## Calculated bulk modulus, shear modulus and mean nearest-neighbour distance for crystals of three elements

For 13 crystals of three elements, we calculated the bulk modulus, shear modulus and mean nearest-neighbour distance with PET-OMat-S in UPET, and the results are gathered in the table below. The mean atomic mass follows from the formula and does not depend on the calculations.

```
crystal    structure  bulk modulus (GPa)  mean atomic mass (u)  shear modulus (GPa)  mean nearest-neighbour distance (Å)
TaCrN2        P4/mmm                 269                 65.24               101.25                                2.129
ZrGeN2        P4/mmm                 179                 47.97                79.64                                2.301
MnFe2Ni9        Cmmm                 173                 57.91                93.84                                2.486
Nb6P5C          P2/m                 169                 60.36                68.28                                2.401
Ni3Ag3Mo2         Pm                 138                 86.45                33.59                                2.542
FeNiGe2       P6/mmm                 130                 64.95                66.77                                2.469
MnFe2Co          R3m                 120                 56.39               109.19                                2.437
FeCo2Sn3        Cmmm                  98                 88.31                47.24                                2.632
Sc4Al3Ru       Im-3m                  93                 45.23                58.13                                2.883
BaCaSi4        P-3m1                  53                 48.29                33.67                                2.673
Cd4HgSe5         R3m                  44                104.51                14.95                                2.691
In8Sb5As3         Pm                  40                109.51                20.81                                2.753
Li2VSe2         Fmm2                  31                 44.55                16.28                                2.523
```

- There is a general tendency for the bulk modulus to be higher in crystals whose shear modulus is higher.
- An exception appears with MnFe2Co and ZrGeN2. The bulk modulus of MnFe2Co is lower (120 GPa, against 179 GPa for ZrGeN2), even though MnFe2Co has the higher shear modulus (109.19 GPa, against 79.64 GPa).
- If we separate out the 4 crystals that contain iron, their shear modulus averages 79.26 GPa. For the rest, the average is 47.40 GPa.